Below are HSE06+D3(BJ) values of minimum direct gaps for 17 crystals of four elements, obtained with VASP. Geometries come from an earlier relaxation with r2SCAN. The mean atomic mass is not a calculated result but follows from the formula.

```
crystal,mean atomic mass (u),minimum direct gap (eV)
Al2InSb2As (P3m1),81.2,0.339
Cd4Hg2Se5S (P3m1),106.5,0.792
Al2InAsP2 (P3m1),50.9,2.485
AlGa2SbAs2 (Pm),73.0,1.021
AlGa2As2P (Pm),57.9,2.098
GaIn2SbAs2 (Imm2),95.2,0.497
Al5InSb5As (Cm),77.8,1.280
Zn3Hg5Se4S4 (Cm),102.7,0.649
Ga2InAsP2 (Cm),65.2,1.703
RbKIBr (P4/mmm),82.8,5.120
AlIn2SbAs2 (Imm2),88.0,0.724
Zn5TeSeS3 (Imm2),63.0,2.195
Al2InSb2As (Cm),81.2,1.288
Zn4TeSeS2 (P3m1),66.5,1.277
Mg5Zn3Se4S4 (Cm),47.6,3.038
In3SbAsP (Pm),95.4,0.221
Ga2In4As3P3 (Cm),76.4,1.026
```

Extremes of minimum direct gap: RbKIBr at 5.120 eV and In3SbAsP at 0.221 eV. A larger minimum direct gap tends to go with a lower mean atomic mass. Counter to this, the mean atomic mass of RbKIBr (82.8 u) is higher than that of Zn4TeSeS2 (66.5 u), although RbKIBr has the larger minimum direct gap (5.120 eV against 1.277 eV).